# Computed band gaps for crystals of space group C2/m

For 8 crystals of space group C2/m, the table lists band gaps. These are calculated values, obtained with PBE+D3(BJ) in Quantum ESPRESSO. The crystal structures themselves come from an earlier relaxation with PBE. I worked out the mean atomic mass from each formula, so it isn't a product of the calculations.

| crystal | mean atomic mass (u) | band gap (eV) |
|---|---|---|
| Bi4PIO4 | 105.8 | 0.46 |
| Bi4PBrO4 | 101.1 | 0.45 |
| Bi4PClO4 | 96.6 | 0.46 |
| In2O3 | 55.5 | 0.77 |
| Lu2AlGaO6 | 54.3 | 3.44 |
| ZnSnO3 | 46.4 | 0.66 |
| AlGaO3 | 28.9 | 3.16 |
| Na2CO3 | 17.7 | 3.87 |

On the whole, crystals with a higher mean atomic mass have a smaller band gap, though not without exceptions. Take Bi4PIO4 and Bi4PBrO4, which do not fit: the mean atomic mass of Bi4PIO4 is higher (105.8 u, against 101.1 u for Bi4PBrO4), whilst its band gap is larger (0.46 eV, against 0.45 eV). If you take the 3 crystals that contain phosphorus, their mean band gap comes to 0.46 eV, against 2.38 eV for the remainder.